Films that contain iodine: surface energy and band gap

The table lists surface energy and band gap for 8 films that contain iodine, calculated with PBEsol in Quantum ESPRESSO.

```
crystal          crystal structure    film  surface energy (J/m²)  band gap (eV)
Cu2IN(100)                      C2   9.3 Å                    0.3            0.0
FeBiI(100)                  Pmn2_1   5.6 Å                    0.5            0.0
Cu2HgI4(101)                 I-42m  10.8 Å                    0.1            1.0
Cs2ZrI6(111)                 Fm-3m   6.7 Å                    0.1            1.9
CuI(10-10)                wurtzite  14.5 Å                    0.2            1.4
PtI2(010)                   P2_1/c  12.8 Å                    0.5            0.5
ScCu2IN2(11-20)              P-6m2   6.5 Å                    0.6            0.0
InAg2IN2(100)                I-4m2   4.3 Å                    0.6            0.0
```

The 3 crystals that contain nitrogen have a mean band gap of 0.0 eV, the remaining ones a mean of 1.0 eV. The table shows a tendency for the band gap to be smaller in crystals whose surface energy is higher. An exception is PtI2(010): its surface energy is higher than that of Cu2IN(100) (0.5 J/m² against 0.3 J/m²), but its band gap is larger (0.5 eV against 0.0 eV).